Calculated gap between filled and empty levels and maximum atomic spin moment for carbon-doped crystals

This table contains calculated values of gap between filled and empty levels and maximum atomic spin moment for 12 carbon-doped crystals. The calculations used PBEsol and were carried out in VASP.

| crystal | crystal structure | defect | gap between filled and empty levels (eV) | max. spin moment of an atom (μB) |
|---|---|---|---|---|
| Ge3N4 | P6_3/m | C-doped, cell of 42 atoms | 0.76 | 0.37 |
| NaLiAsPN4 | I-4 | C-doped, cell of 32 atoms | 0.67 | 0.34 |
| Si3Ge3N8 | Cc | C-doped, cell of 28 atoms | 0.58 | 0.37 |
| ZrBN2Cl | I-4m2 | C-doped, cell of 25 atoms | 0.57 | 0.30 |
| Mg2SiGeN4 | P2_1 | C-doped, cell of 32 atoms | 0.57 | 0.34 |
| TiSi5N8 | Pm | C-doped, cell of 28 atoms | 0.18 | 0.32 |
| GaAlN2 | Pmn2_1 | C-doped, cell of 32 atoms | 0.10 | 0.27 |
| Y2GaN3 | P3m1 | C-doped, cell of 24 atoms | 0.00 | 0.29 |
| Y2ScAlN4 | R3m | C-doped, cell of 32 atoms | 0.00 | 0.26 |
| SrSi6N8 | Imm2 | C-doped, cell of 30 atoms | 0.00 | 0.26 |
| ScIn3N4 | P3m1 | C-doped, cell of 32 atoms | 0.00 | 0.31 |
| MgSnN2 | R3m | C-doped, cell of 28 atoms | 0.00 | 0.35 |

On the whole, gap between filled and empty levels follows maximum atomic spin moment. Entries with a larger maximum atomic spin moment mostly show a larger gap between filled and empty levels. Compare C-doped MgSnN2 (maximum atomic spin moment 0.35 μB, gap between filled and empty levels 0.00 eV) with C-doped ZrBN2Cl (maximum atomic spin moment 0.30 μB, gap between filled and empty levels 0.57 eV). Here the crystal with the larger maximum atomic spin moment has the smaller gap between filled and empty levels.